## Table of outward shift of the neighbours, gap between filled and empty levels and maximum shift of a host atom for point defects in crystals that contain sulfur

The table lists the outward shift of the neighbours, gap between filled and empty levels and maximum shift of a host atom of 14 point defects in crystals that contain sulfur, calculated with r2SCAN+D3(BJ) in VASP.

```
crystal     crystal structure                                                      defect  mean outward shift of neighbours (Å)  gap between filled and empty levels (eV)  max. shift of a host atom (Å)
Mo2TeSeS2                P3m1  Se-on-Mo antisite (next to 3 S and 3 Te), cell of 24 atoms                                  0.15                                     0.000                            0.2
HfSeS                      Cm                  Se vacancy (site 3 of 3), cell of 26 atoms                                  0.31                                     0.000                            0.3
W2SeS3                  P-3m1          W vacancy (next to 3 S and 3 Se), cell of 35 atoms                                 -0.01                                     0.000                            0.1
Sb4Se3S3                   Pm         Sb vacancy (next to 3 S and 3 Se), cell of 39 atoms                                 -0.25                                     0.000                            2.0
Ga3InS4                  P3m1                  Ga vacancy (site 2 of 3), cell of 31 atoms                                  0.00                                     0.000                            0.7
Mo4Se7S                  P3m1           Se-on-Mo antisite (site 1 of 4), cell of 36 atoms                                  0.16                                     0.000                            0.2
SbS                     P-3m1                  Sb vacancy (site 1 of 3), cell of 35 atoms                                  0.07                                     0.000                            0.5
MoSeS                   P-3m1                         Se-on-Mo antisite, cell of 24 atoms                                  0.09                                     0.127                            0.2
WSeS                    P-6m2                   S vacancy (site 2 of 2), cell of 35 atoms                                 -0.03                                     0.473                            0.1
ZrHf2Se3S3               P3m1                  Hf vacancy (site 1 of 2), cell of 35 atoms                                  0.23                                     0.890                            1.1
Mo4Se3S5                   Cm            Se-on-S antisite (site 4 of 5), cell of 24 atoms                                  0.02                                     0.939                            0.0
Sn4SeS7                  P3m1                   S vacancy (site 7 of 7), cell of 35 atoms                                  0.06                                     0.944                            0.6
Zr2HfS6                 P-3m1                                Zr vacancy, cell of 35 atoms                                  0.30                                     1.369                            1.3
SiS2                     Ibam                          S-on-Si antisite, cell of 36 atoms                                 -0.01                                     2.256                            0.7
```

No clear relation between the outward shift of the neighbours and the maximum shift of a host atom was found in this table. Of the crystals in the table, the Se vacancy in HfSeS had the largest outward shift of the neighbours (0.31 Å) and the Sb vacancy in Sb4Se3S3 the smallest outward shift of the neighbours (-0.25 Å). A mean outward shift of the neighbours of 0.28 Å was found for the 3 crystals that contain hafnium, against 0.02 Å for the others.